We calculated the volume per atom and formation energy of 10 crystals of space group Pm with PBE+D3(BJ), running the calculations in VASP 6.6.1. The table gathers the results.

\begin{tabular}{lrr}
\hline
crystal & volume per atom (Å³) & formation energy (eV/atom) \\
\hline
Bi4Sb4Te11Se & 32.08 & -0.18 \\
Mg2PbIBr5 & 30.42 & -1.43 \\
Sb4Te4SeS & 29.12 & -0.17 \\
Bi2SbAsS4I4 & 28.87 & -0.54 \\
Zr2Hf2Te3Se5 & 25.99 & -1.15 \\
Al4In4Se5S3 & 25.80 & -0.61 \\
WMo2SnTe8 & 25.45 & -0.07 \\
W2Sn2Se7S & 24.95 & -0.35 \\
Zr3TiSe6S2 & 22.85 & -1.35 \\
TaMo3Te3S5 & 20.03 & -0.68 \\
\hline
\end{tabular}

If you look for a link between volume per atom and formation energy here, you will not find a clear one.